# Point defects in crystals that contain vanadium: distance to the site's neighbours, density of states near the Fermi level and change in volume per atom

Calculations with r2SCAN, run in VASP 6.6.1, supply the distance to the site's neighbours, density of states near the Fermi level and change in volume per atom of the 12 point defects in crystals that contain vanadium in the table.

```
crystal,crystal structure,defect,mean distance to neighbours (Å),DOS within 0.4 eV of the Fermi level (states/eV per atom),change in volume (%)
HfV2,cubic Laves,25% W,2.988,1.66,-3.57
V3Si,Pm-3n,16.7% Cr,2.695,1.06,-2.43
V2CN,P4/mmm,"P-doped, cell of 32 atoms",2.283,0.66,3.69
TiVSi2,Cmmm,"Mn-doped, cell of 32 atoms",2.652,0.63,-0.22
VSn2,Fddd,12.5% Sb,3.259,0.61,-0.23
V2AlC,P6_3/mmc,"In-doped, cell of 32 atoms",2.841,0.55,1.57
LaVGe3,P6_3/mmc,"Ba-doped, cell of 30 atoms",3.227,0.43,1.25
ZrVC2,R-3m,"Ta-doped, cell of 28 atoms",2.197,0.39,1.72
VSiC2,P3m1,12.5% Bi,2.301,0.36,3.80
Hf2Ta2VC5,R3m,20% N,2.279,0.29,-1.01
V3WO8,Pmm2,6.25% N,1.882,0.26,-0.51
Ta2VN3,P-6,16.7% Hf,2.179,0.16,1.00
```

At the top of the range in distance to the site's neighbours stands VSn2 with 12.5% Sb with 3.259 Å. At the bottom stands V3WO8 with 6.25% N with 1.882 Å. Crystals with a higher density of states near the Fermi level tend to have a larger distance to the site's neighbours as well. One exception involves P-doped V2CN and Ba-doped LaVGe3. Although P-doped V2CN has the higher density of states near the Fermi level, with 0.66 states/eV per atom against 0.43 states/eV per atom, its distance to the site's neighbours of 2.283 Å is smaller than that of Ba-doped LaVGe3, 3.227 Å.